## Calculated volume per atom, density and minimum direct gap of crystals that contain gallium

For 17 crystals that contain gallium, the volume per atom, density and minimum direct gap were calculated with PBEsol, using the unnamed plane-wave code. The results are given in the table below.

| crystal | structure | volume per atom (Å³) | density (g/cm³) | minimum direct gap (eV) |
|---|---|---|---|---|
| Al5GaSb6 | P3m1 | 29.08 | 4.451 | 0.66 |
| Ga2In4As3P3 | Cm | 24.83 | 5.106 | 0.17 |
| Ga3AlAs4 | P-4m2 | 22.71 | 4.898 | 0.74 |
| AlGa5As6 | R3 | 22.68 | 5.035 | 0.58 |
| AlGa7As8 | Pm | 22.67 | 5.102 | 0.56 |
| AlGa2In2P5 | Cm | 22.15 | 4.130 | 1.33 |
| Ga2InP3 | C222 | 21.77 | 4.414 | 1.12 |
| Ga6SbAsP4 | Cm | 21.74 | 4.703 | 0.74 |
| Al2GaAsP2 | Imm2 | 21.14 | 3.412 | 1.52 |
| AlGa4P4N | R3m | 18.12 | 4.066 | 0.17 |
| Rb4NbGaF12 | P-3m1 | 17.63 | 3.833 | 3.41 |
| Ba2TaGaO6 | P4/mmm | 13.10 | 7.878 | 1.70 |
| ScGaO3 | P6_3/mmc | 10.95 | 4.933 | 3.02 |
| Al2GaInO6 | P-6m2 | 10.88 | 5.104 | 2.05 |
| LuGaO3 | R-3c | 10.71 | 9.078 | 3.79 |
| GaAl3N4 | Pm | 10.69 | 4.013 | 3.48 |
| GaFeO3 | R32 | 9.94 | 5.801 | 0.81 |

At the upper end of the volume per atom values is Al5GaSb6, with 29.08 Å³. At the lower end is GaFeO3, with 9.94 Å³. The minimum direct gap and the volume per atom mostly move in opposite directions. A crystal with a larger minimum direct gap usually has a smaller volume per atom. One exception: Rb4NbGaF12 has a larger minimum direct gap than GaFeO3 (3.41 eV against 0.81 eV), while the volume per atom of Rb4NbGaF12 is larger (17.63 Å³ against 9.94 Å³). Of the crystals in the table, 5 contain oxygen. Their mean volume per atom is 11.12 Å³, while the remaining crystals average 21.27 Å³.